# Values of mean nearest-neighbour distance and surface energy across films with (11-20) faces

We ran EAM calculations in LAMMPS on 13 films with (11-20) faces and collected their mean nearest-neighbour distance and surface energy in the table below.

```
crystal,crystal structure,film,mean nearest-neighbour distance (Å),surface energy (J/m²)
Al3Ni2(11-20),P-3m1,8.0 Å,2.42,1.59
CoNiPt(11-20),P3m1,6.6 Å,2.50,2.47
Al7Ni(11-20),P-6m2,5.7 Å,2.65,1.14
Al3Ni(11-20),R-3m,5.6 Å,2.54,1.31
NiPd(11-20),R-3m,6.6 Å,2.54,1.77
Al3Ag(11-20),P-6m2,13.0 Å,2.78,1.08
AlCoNi(11-20),P3m1,6.5 Å,2.45,2.68
Al3Cu4(11-20),R-3m,5.4 Å,2.52,1.22
Ag3Au(11-20),R-3m,5.7 Å,2.76,1.09
MgZr(11-20),R-3m,7.6 Å,3.00,1.43
FeNiCu(11-20),P3m1,3.7 Å,2.46,1.84
TiAl(11-20),WC type,8.5 Å,2.77,1.26
Ti(11-20),P6/mmm,11.4 Å,2.73,1.17
```

The surface energy ranges from 1.08 J/m² for Al3Ag(11-20) up to 2.68 J/m² for AlCoNi(11-20). On the whole, the surface energy goes down as the mean nearest-neighbour distance goes up. Expect some exceptions. An exception to watch for is MgZr(11-20). Its mean nearest-neighbour distance of 3.00 Å is above the 2.65 Å of Al7Ni(11-20), and still its surface energy (1.43 J/m²) is higher than that of Al7Ni(11-20) (1.14 J/m²). Split the table in two: the 7 crystals that contain nickel average 1.83 J/m² in surface energy, and the rest average 1.21 J/m². The mean nearest-neighbour distance barely differs between AlCoNi(11-20) (2.45 Å) and FeNiCu(11-20) (2.46 Å). The surface energy does: 2.68 J/m² against 1.84 J/m².